**Poisson's ratio, maximum zone-centre phonon frequency without LO shift and elastic constant C11 across a set of crystals of space group P3m1**

Using MACE 0.3.16 with MACE-MPA-0, the Poisson's ratio, maximum zone-centre phonon frequency without LO shift and elastic constant C11 were calculated for 9 crystals of space group P3m1, and the results are gathered in the table.

```json
[
  {"crystal": "TaSiN2", "Poisson's ratio": 0.3216, "max. phonon at Γ, no LO shift (cm⁻¹)": 866.94, "C11 (GPa)": 406.2},
  {"crystal": "Si4GeC", "Poisson's ratio": 0.3235, "max. phonon at Γ, no LO shift (cm⁻¹)": 652.39, "C11 (GPa)": 114.6},
  {"crystal": "Mg2ZnCdO4", "Poisson's ratio": 0.3515, "max. phonon at Γ, no LO shift (cm⁻¹)": 567.02, "C11 (GPa)": 148.7},
  {"crystal": "VMoSiC", "Poisson's ratio": 0.3156, "max. phonon at Γ, no LO shift (cm⁻¹)": 555.16, "C11 (GPa)": 278.3},
  {"crystal": "TiWC", "Poisson's ratio": 0.3148, "max. phonon at Γ, no LO shift (cm⁻¹)": 544.17, "C11 (GPa)": 450.2},
  {"crystal": "Al8Bi3Sb3P2", "Poisson's ratio": 0.3358, "max. phonon at Γ, no LO shift (cm⁻¹)": 389.97, "C11 (GPa)": 79.8},
  {"crystal": "LiInS2", "Poisson's ratio": 0.3092, "max. phonon at Γ, no LO shift (cm⁻¹)": 384.30, "C11 (GPa)": 63.1},
  {"crystal": "Al2SbAs", "Poisson's ratio": 0.3043, "max. phonon at Γ, no LO shift (cm⁻¹)": 328.22, "C11 (GPa)": 97.3},
  {"crystal": "NiRh2Ru", "Poisson's ratio": 0.2996, "max. phonon at Γ, no LO shift (cm⁻¹)": 250.66, "C11 (GPa)": 465.9}
]
```

Among these crystals, TaSiN2 has the highest maximum zone-centre phonon frequency without LO shift at 866.94 cm⁻¹, while NiRh2Ru has the lowest at 250.66 cm⁻¹. The maximum zone-centre phonon frequency without LO shift and the Poisson's ratio tend to rise together, with a higher maximum zone-centre phonon frequency without LO shift generally accompanied by a higher Poisson's ratio. Still, there are departures from the trend, such as TaSiN2 and Mg2ZnCdO4. Here TaSiN2 has the higher maximum zone-centre phonon frequency without LO shift, at 866.94 cm⁻¹ against 567.02 cm⁻¹, while its Poisson's ratio is lower, at 0.3216 against 0.3515. Of the crystals in the table, 3 contain silicon. Their mean maximum zone-centre phonon frequency without LO shift is 691.50 cm⁻¹, against 410.72 cm⁻¹ for the others.